For 6 crystals that contain manganese, we calculated minimum direct gap and maximum atomic spin moment with LDA in CP2K 2026.2. The results are in the table. All crystal structures had been relaxed with PBEsol before these calculations. The mean atomic mass is not a calculated result. It follows from the formula.

```
crystal     structure  minimum direct gap (eV)  max. spin moment of an atom (μB)  mean atomic mass (u)
Mn2CuAsSe4         Cm                      0.3                              4.29                 70.53
Na4Mn4As3P       P4mm                      0.4                              3.70                 47.29
KMnAs          P4/nmm                      0.4                              3.93                 56.32
TiMnO3            R3c                      0.9                              4.45                 30.16
MnSiN2         Pna2_1                      1.6                              4.27                 27.76
MnF2           rutile                      2.1                              4.81                 30.98
```

Crystals with a larger minimum direct gap mostly have a lower mean atomic mass. MnF2 is an exception. Its minimum direct gap is larger than that of TiMnO3 (2.1 eV against 0.9 eV), but its mean atomic mass is higher (30.98 u against 30.16 u).

Of all crystals here, MnF2 has the largest minimum direct gap (2.1 eV) and Mn2CuAsSe4 the smallest minimum direct gap (0.3 eV). The 3 crystals that contain arsenic have a mean minimum direct gap of 0.4 eV. For the others, the mean is 1.5 eV.